**Overview of films that contain copper with calculated work function, density of states near the Fermi level and surface energy**

This table gives calculated values, not measured ones: the work function, density of states near the Fermi level and surface energy of 9 films that contain copper, obtained with PBEsol in VASP.

```
crystal          crystal structure    film  work function (eV)  DOS within 0.2 eV of the Fermi level (states/eV per atom)  surface energy (J/m²)
MgCu2O3(010)                  Pmmn   9.3 Å               5.503                                                        0.6                   1.49
ScCu2IN2(11-20)              P-6m2   4.8 Å               4.652                                                        0.8                   0.71
LaInCu2(110)               Heusler   4.8 Å               2.831                                                        0.7                   1.04
Zn2Cu5(001)                   C2/m  17.5 Å               4.572                                                        0.3                   1.78
CoCu(100)                   P4/nmm   5.4 Å               4.821                                                        1.0                   2.33
Mn2Cu3(100)                   C2/m   3.7 Å               4.149                                                        0.7                   1.94
Co2Cu(11-20)             CdI2 type   4.9 Å               4.481                                                        0.9                   2.54
AlCu3(100)                    Pmmn   6.3 Å               4.840                                                        0.4                   1.55
CoNiCu(100)                   Imm2   4.9 Å               4.540                                                        1.3                   2.46
```

Of all entries, MgCu2O3(010) reaches the largest work function (5.503 eV), while LaInCu2(110) shows the smallest (2.831 eV). We find no clear link between the density of states near the Fermi level and the work function in this set.